The density and electronic permittivity listed here for 9 crystals of space group P-6m2 that contain fluorine are calculated values. We obtained them with PBEsol in VASP.

```
crystal    density (g/cm³)  electronic relative permittivity
LaMg2Te3F             5.65                             8.717
Mg2ScSe3F             4.58                             7.887
CsCdCO3F              4.94                             3.149
NaCdCO3F              3.87                             2.726
KSrGeO3F              3.33                             2.649
KSrSiO3F              2.91                             2.479
KCaCO3F               2.65                             2.461
KSrCO3F               3.06                             2.373
NaSrCO3F              2.94                             2.311
```

Across the table, a higher electronic permittivity tends to go with a higher density. KSrSiO3F and KSrCO3F are an example where the tendency fails: the electronic permittivity of KSrSiO3F is higher (2.479 against 2.373), and still its density, 2.91 g/cm³, is lower than the 3.06 g/cm³ found for KSrCO3F. LaMg2Te3F has the highest density in the table, at 5.65 g/cm³. The lowest density belongs to KCaCO3F, at 2.65 g/cm³.